The table below lists the band gap, formation energy and mean nearest-neighbour distance of 12 crystals that contain bromine, calculated with vdW-DF-C09 in SIESTA. Unlike the other columns, the mean atomic mass follows from the formula alone and was not calculated.

```
crystal	structure	band gap (eV)	mean atomic mass (u)	formation energy (eV/atom)	mean nearest-neighbour distance (Å)
GaSbBr	P-3m1	0.0	90.46	-0.25	2.85
LiAsBr4	R-3m	0.0	66.91	-0.95	2.74
SrHgBr3	R3c	0.0	105.58	-1.65	2.98
VBrClO	Imm2	0.0	45.57	-1.86	2.12
NbInP2Br2	P2/m	0.0	71.58	-0.34	2.56
LiSbBr4	R-3m	0.0	74.72	-1.03	2.85
Cs3Sn2PbBr9	P-3m1	0.5	104.17	-1.73	3.11
ScNbP2Br2	Pm	0.6	59.94	-1.06	2.52
Cu2BrCl	P3m1	0.9	60.61	-0.40	2.35
Cs3SnPb2Br9	P-3m1	0.9	110.07	-1.74	3.12
LiLaBr4	R-3m	1.9	77.58	-1.93	2.92
Cs2BrF	P4/mbm	4.4	91.18	-2.58	3.03
```

There is a tendency for the mean atomic mass to be higher where the mean nearest-neighbour distance is larger. For LiAsBr4 and NbInP2Br2, the tendency is reversed. Although LiAsBr4 has the larger mean nearest-neighbour distance (2.74 Å against 2.56 Å), its mean atomic mass of 66.91 u is lower than that of NbInP2Br2, 71.58 u. For mean nearest-neighbour distance, the extremes are Cs3SnPb2Br9 with 3.12 Å and VBrClO with 2.12 Å.